## Values of ionisation energy and electron affinity in films with (010) faces

For 13 films with (010) faces, the ionisation energy and electron affinity given below were calculated with r2SCAN using VASP 6.6.1. The crystal structures were relaxed beforehand with LDA.

| crystal | crystal structure | film | ionisation energy (eV) | electron affinity (eV) |
|---|---|---|---|---|
| MgZn2S3(010) | – | 12 Å, S at the surface | 6.23 | 2.9 |
| ZnCd2Hg3Te6(010) | Cm | 20.2 Å | 5.13 | 4.1 |
| GeSnS2(010) | Cm | 7.7 Å | 4.75 | 3.8 |
| Ge2Sb2Se5(010) | Cm | 11.2 Å | 4.53 | 3.9 |
| Si2GeN4(010) | P2_1/m | 7.4 Å | 6.02 | 4.7 |
| GaAlAs2(010) | Cm | 7.9 Å | 5.63 | 3.7 |
| Ta2O5(010) | Cmmm | 6.4 Å | 5.85 | 3.4 |
| GaAl3As4(010) | Cm | 4.0 Å | 5.92 | 3.7 |
| PdSe2(010) | Pa-3 | 6.3 Å | 5.12 | 5.1 |
| BiSeI(010) | Pnma | 8.4 Å | 6.09 | 4.1 |
| V2O5(010) | Pmmn | 5.8 Å | 6.54 | 5.2 |
| In3As2P(010) | Imm2 | 19.0 Å | 5.15 | 4.1 |
| Sc2AlIn3N6(010) | C2/m | 14.3 Å | 4.03 | 3.2 |

In these crystals, the electron affinity and the ionisation energy do not appear to be related in any clear way. Averaged over the 3 crystals that contain aluminium, the electron affinity is 3.5 eV, compared with 4.1 eV for the remaining entries. The electron affinity is largest for V2O5(010), with 5.2 eV, and smallest for MgZn2S3(010), with 2.9 eV.